### Crystals that contain gallium: mean nearest-neighbour distance, formation energy and band gap

For 17 crystals that contain gallium, the table gives the mean nearest-neighbour distance, formation energy and band gap as obtained from PBE calculations carried out with VASP 6.6.1.

| crystal | mean nearest-neighbour distance (Å) | formation energy (eV/atom) | band gap (eV) |
|---|---|---|---|
| La2AlGaO6 (C2/m) | 2.029 | -2.99 | 3.93 |
| Lu2AlGaO6 (Cm) | 1.937 | -2.92 | 3.34 |
| YAlGa2O6 (R3) | 1.964 | -2.49 | 3.35 |
| AlGaO3 (Cc) | 1.804 | -2.36 | 3.10 |
| AlGaIn2O6 (P-6m2) | 1.985 | -1.99 | 1.61 |
| GaPO4 (Pmc2_1) | 1.759 | -1.72 | 2.55 |
| ScGaN2 (P-3m1) | 2.194 | -0.93 | 0.54 |
| GaAlAs2 (C222) | 2.483 | -0.42 | 0.95 |
| GaInSe2 (P4/mmm) | 2.876 | -0.39 | 0.00 |
| Rb3GaP2 (C2/c) | 2.817 | -0.37 | 1.10 |
| Hf8AlGa3 (P422) | 2.791 | -0.37 | 0.00 |
| Al3GaIn2As6 (Cm) | 2.511 | -0.37 | 0.50 |
| Al2GaSbAs2 (Cm) | 2.517 | -0.32 | 0.66 |
| Ga6PN5 (Cm) | 2.005 | -0.32 | 0.00 |
| GaInSbP (I-4m2) | 2.566 | -0.15 | 0.00 |
| AlGa3In2Sb6 (Cm) | 2.720 | -0.13 | 0.00 |
| Ga6Si2B (P-62m) | 2.599 | 0.33 | 0.00 |

The mean nearest-neighbour distance ranges from 1.759 Å for GaPO4 to 2.876 Å for GaInSe2. The mean nearest-neighbour distance and the band gap run roughly against each other: a larger mean nearest-neighbour distance usually comes with a smaller band gap. An exception is found in Rb3GaP2 and Ga6PN5, where the crystal with the larger mean nearest-neighbour distance, Rb3GaP2 (2.817 Å against 2.005 Å), has the larger band gap, 1.10 eV against 0.00 eV. A further exception is found for La2AlGaO6 and GaPO4. The mean nearest-neighbour distance of La2AlGaO6 is larger (2.029 Å against 1.759 Å), yet its band gap is larger (3.93 eV against 2.55 eV). AlGaIn2O6 and Ga6PN5 have nearly the same mean nearest-neighbour distance (1.985 Å and 2.005 Å), but clearly different values of band gap, 1.61 eV and 0.00 eV.